**Surface energy and mean nearest-neighbour distance of selected films that contain platinum**

The following table summarizes calculated surface energy and mean nearest-neighbour distance for 11 films that contain platinum. The calculations employed SevenNet-l3i5 as implemented in SevenNet.

```
crystal         crystal structure    film  surface energy (J/m²)  mean nearest-neighbour distance (Å)
CdPtPb(100)                P4/nmm  11.8 Å                   0.46                                 2.80
Ca2MgPdPt(100)               Imm2   6.5 Å                   0.77                                 2.75
Pt2Mo(001)                   Immm  12.5 Å                   2.04                                 2.74
Li2PtSb(110)                F-43m   6.7 Å                   0.52                                 2.64
Cu2PdPt(010)                 C2/m   6.8 Å                   1.58                                 2.58
TiPtSi2(100)               Pmn2_1   5.3 Å                   1.53                                 2.48
VPtSi(110)           half-Heusler   4.1 Å                   1.52                                 2.48
Cu2Pt(11-20)            CdI2 type   5.4 Å                   1.88                                 2.46
CoCuPt(11-20)                P3m1   6.6 Å                   1.77                                 2.42
NiPtSiGe(010)              P2_1/m   5.3 Å                   1.23                                 2.34
PtS(101)                 P4_2/mmc  18.1 Å                   0.65                                 2.32
```

The present results reveal no clear association between surface energy and mean nearest-neighbour distance. Averaged over the 3 crystals that contain copper, the surface energy is 1.74 J/m². The other crystals average 1.09 J/m².